**Computed density of states near the Fermi level, formation energy, lattice parameter a and density for a set of crystals of space group R3m that contain tin**

For 7 crystals of space group R3m that contain tin, the density of states near the Fermi level, formation energy, lattice parameter a and density listed here were calculated with PBE+D3(BJ), using CP2K.

| crystal | DOS within 0.2 eV of the Fermi level (states/eV per atom) | formation energy (eV/atom) | a (Å) | density (g/cm³) |
|---|---|---|---|---|
| Li5AlAgSn | 0.312 | −0.267 | 4.518 | 3.683 |
| Zn5AlAgSn | 0.325 | 0.114 | 4.316 | 6.945 |
| GeSnSeC | 0.409 | 0.725 | 4.172 | 5.254 |
| GeSnCS | 0.279 | 0.593 | 4.098 | 4.932 |
| AlAgAu5Sn | 0.287 | −0.069 | 4.625 | 14.403 |
| AlCu5AgSn | 0.252 | 0.029 | 4.210 | 8.437 |
| GeSnPbC | 0.191 | 0.826 | 4.075 | 7.004 |

At the top of the range in lattice parameter a stands AlAgAu5Sn with 4.625 Å, while GeSnPbC, with 4.075 Å, sits at the bottom. In general, a larger lattice parameter a goes with a lower formation energy, though not in every case. An exception appears with Zn5AlAgSn and AlCu5AgSn. Although Zn5AlAgSn has the larger lattice parameter a (4.316 Å against 4.210 Å), its formation energy of 0.114 eV/atom is higher than the 0.029 eV/atom of AlCu5AgSn. On average, the lattice parameter a is 4.115 Å for the 3 crystals that contain germanium, against 4.417 Å for the rest.